### Computed effective electron mass and band gap of crystals that contain rubidium

This table holds the effective electron mass and band gap that I calculated for 11 crystals that contain rubidium. The calculations were done with PBE in FLEUR. The crystal structures were relaxed beforehand with PBEsol. The mean atomic mass is given by the formula and was not part of the calculations.

| crystal | electron mass (mₑ) | band gap (eV) | mean atomic mass (u) |
|---|---|---|---|
| Rb2KBiF6 (Fm-3m) | 2.539 | 4.78 | 53.30 |
| CsRbSnCl6 (F-43m) | 0.527 | 2.58 | 61.09 |
| RbLuF4 (R-3m) | 0.501 | 6.38 | 56.07 |
| CsRbF2 (P4/mmm) | 0.432 | 6.16 | 64.09 |
| CsRbCl2 (P-3m1) | 0.421 | 5.02 | 72.32 |
| Cs3RbCl4 (Im-3m) | 0.398 | 5.15 | 78.25 |
| CsRb3Cl4 (Im-3m) | 0.373 | 5.12 | 66.39 |
| CsRbO (half-Heusler) | 0.344 | 1.70 | 78.13 |
| RbAgCl2 (P4/mmm) | 0.334 | 1.48 | 66.06 |
| Rb2KAu3Sb2 (R-3m) | 0.291 | 1.09 | 130.56 |
| RbBiS2 (R-3m) | 0.245 | 1.42 | 89.64 |

The largest value of effective electron mass in this set, 2.539 mₑ, is that of Rb2KBiF6. The smallest, 0.245 mₑ, is that of RbBiS2. The effective electron mass and the mean atomic mass tend to move in opposite directions: a larger effective electron mass usually comes with a lower mean atomic mass. An exception is Cs3RbCl4: its effective electron mass (0.398 mₑ) is larger than that of RbAgCl2 (0.334 mₑ), yet its mean atomic mass (78.25 u) is higher than that of RbAgCl2 (66.06 u). The 3 crystals that contain fluorine have a mean effective electron mass of 1.157 mₑ. The others have a mean of 0.367 mₑ.

The band gaps here are from PBE, which usually gives smaller values than measurement.